### Hydrogen interstitials: computed gap between filled and empty levels and maximum atomic spin moment

This memo covers 6 hydrogen interstitials. For each one the table gives gap between filled and empty levels and maximum atomic spin moment, as calculated with HSE03 in VASP 6.6.1. All structures used here come from an earlier relaxation with r2SCAN.

```
crystal   crystal structure                            defect  gap between filled and empty levels (eV)  max. spin moment of an atom (μB)
CrCuS2                  R3m  H interstitial, cell of 29 atoms                                     0.296                              3.11
WO3               ReO3 type  H interstitial, cell of 33 atoms                                     0.682                              0.39
NaYbS2                 R-3m  H interstitial, cell of 29 atoms                                     1.186                              0.20
Y2TaNbO8                 C2  H interstitial, cell of 25 atoms                                     1.488                              0.82
LaYGeO5                  Pc  H interstitial, cell of 33 atoms                                     1.501                              0.20
LiSi2N3              Cmc2_1  H interstitial, cell of 37 atoms                                     1.713                              0.06
```

Sorting by gap between filled and empty levels mostly sorts by maximum atomic spin moment in reverse: crystals with a larger gap between filled and empty levels generally show a smaller maximum atomic spin moment. The H interstitial in Y2TaNbO8 and the H interstitial in WO3 are a case where it does not hold. The H interstitial in Y2TaNbO8 has 1.488 eV for gap between filled and empty levels and the H interstitial in WO3 has 0.682 eV, yet the maximum atomic spin moment of the H interstitial in Y2TaNbO8 is larger, at 0.82 μB against 0.39 μB.